**Computed change in volume per atom and distance to the site's neighbours of point defects in crystals that contain zinc**

We calculated change in volume per atom and distance to the site's neighbours for 9 point defects in crystals that contain zinc. The method was PBEsol. The program was the unnamed code. The results are listed below.

| crystal | crystal structure | defect | change in volume (%) | mean distance to neighbours (Å) |
|---|---|---|---|---|
| ZnS | R3m | 20% Sb | 7.5 | 2.772 |
| ZnSiP2 | I-42d | 25% Sn | 4.6 | 2.477 |
| Zn2SeS | Pmn2_1 | Br-doped, cell of 32 atoms | 3.4 | 2.654 |
| Zn2CdTe3 | P6_3mc | In-doped, cell of 36 atoms | 2.2 | 2.887 |
| ZnCu2GeS4 | Pmn2_1 | Cl-doped, cell of 32 atoms | 1.6 | 2.492 |
| Mg2Zn3Te5 | R3m | Ag-doped, cell of 30 atoms | 0.4 | 2.729 |
| Mg2Zn2SiGeS8 | C2/m | Al-doped, cell of 28 atoms | -0.2 | 2.420 |
| Mg2ZnO3 | P-3m1 | Li-doped, cell of 54 atoms | -0.5 | 2.160 |
| ZnSnP2 | I-42d | Ti-doped, cell of 40 atoms | -0.8 | 2.387 |

Where the change in volume per atom is larger, the distance to the site's neighbours is usually larger too. ZnSiP2 with 25% Sn and Ag-doped Mg2Zn3Te5 are one exception to this. The change in volume per atom of ZnSiP2 with 25% Sn is larger (4.6 % against 0.4 %). Its distance to the site's neighbours is smaller (2.477 Å against 2.729 Å). The distance to the site's neighbours ranges from 2.160 Å for Li-doped Mg2ZnO3 to 2.887 Å for In-doped Zn2CdTe3.